Elastic constant C12, density and volume per atom of crystals that contain silver

The table below lists the elastic constant C12, density and volume per atom of 8 crystals that contain silver, all calculated with r2SCAN in the unnamed plane-wave code.

| crystal | structure | C12 (GPa) | density (g/cm³) | volume per atom (Å³) |
|---|---|---|---|---|
| AgSn2 | fluorite | 54.52 | 7.51 | 25.4 |
| ZnIn2Ag | Heusler | 61.71 | 7.98 | 21.0 |
| ZrTiAg | P4/nmm | 107.54 | 7.15 | 19.1 |
| InAg2Au | P-3m1 | 81.90 | 11.58 | 18.9 |
| MgAg | CsCl type | 61.43 | 6.08 | 18.0 |
| AgMo3 | Pm-3n | 146.83 | 10.41 | 15.8 |
| TaAgPtRu | F-43m | 233.79 | 15.44 | 15.7 |
| LiAgB2C2 | P-3m1 | 121.39 | 5.07 | 8.8 |

There is a tendency for a higher elastic constant C12 to go with a smaller volume per atom. It is a tendency, not a strict rule. Compare ZrTiAg with MgAg: the elastic constant C12 is 107.54 GPa for ZrTiAg and 61.43 GPa for MgAg, so ZrTiAg has the higher elastic constant C12. Even so, its volume per atom of 19.1 Å³ is larger than the 18.0 Å³ of MgAg. Of the crystals in the table, TaAgPtRu has the highest elastic constant C12 (233.79 GPa) and AgSn2 the lowest elastic constant C12 (54.52 GPa).